The table below lists the density and lattice parameter a of 7 crystals of space group P-6 that contain carbon, calculated with PBE in VASP 6.6.1. Whereas the other quantities were calculated, the mean atomic mass is fixed by the chemical formula.

```
crystal    density (g/cm³)  mean atomic mass (u)  a (Å)
TaVC2                  9.7                    64   5.09
Ca2Hg2CS               6.8                    88   7.53
Sr2Hg2TeC              7.2                   119   8.01
Ta3V2CrC6              9.7                    64   5.13
Ta2NbC3               11.1                    82   5.30
Ta5NbC6               12.1                    89   5.31
TaNb2V3C6              7.2                    49   5.20
```

A tendency can be observed for the lattice parameter a to be larger in crystals whose mean atomic mass is higher, though not without exceptions. The tendency does not hold for TaVC2 and TaNb2V3C6. The mean atomic mass is 64 u for TaVC2 and 49 u for TaNb2V3C6, but the lattice parameter a of TaVC2, 5.09 Å, is smaller than the 5.20 Å of TaNb2V3C6. Ca2Hg2CS and Ta5NbC6 have nearly the same mean atomic mass (88 u and 89 u), yet their lattice parameter a differs clearly (7.53 Å against 5.31 Å).